Below you'll find the density, formation energy and minimum direct gap of 9 crystals that contain barium. Everything was calculated in the unnamed code at the PBEsol level.

| crystal | structure | density (g/cm³) | formation energy (eV/atom) | minimum direct gap (eV) |
|---|---|---|---|---|
| BaP | P-6m2 | 4.34 | -0.9853 | 0.42 |
| BaSrTi2O6 | Cm | 5.66 | -3.2376 | 2.37 |
| BaSrO2 | P-3m1 | 5.87 | -2.6451 | 2.76 |
| Ba2GeO4 | Pnma | 5.88 | -2.5568 | 4.26 |
| BaNiO3 | P6_3mc | 6.26 | -1.7806 | 1.19 |
| Ba3Ga2O6 | I4/mmm | 6.44 | -2.3974 | 1.53 |
| Ba2NaReO6 | Fm-3m | 6.87 | -2.3930 | 2.07 |
| BaSrZrHfO6 | P4_2/mmc | 6.89 | -3.3750 | 3.42 |
| BaSrHfSnO6 | Pmmm | 7.39 | -2.8615 | 3.61 |

The range of minimum direct gap runs from 0.42 eV for BaP up to 4.26 eV for Ba2GeO4. Formation energy and minimum direct gap mostly pull in opposite directions in this table. One exception is Ba2GeO4 against BaSrTi2O6: Ba2GeO4 has the higher formation energy (-2.5568 eV/atom versus -3.2376 eV/atom), but its minimum direct gap is larger, 4.26 eV versus 2.37 eV.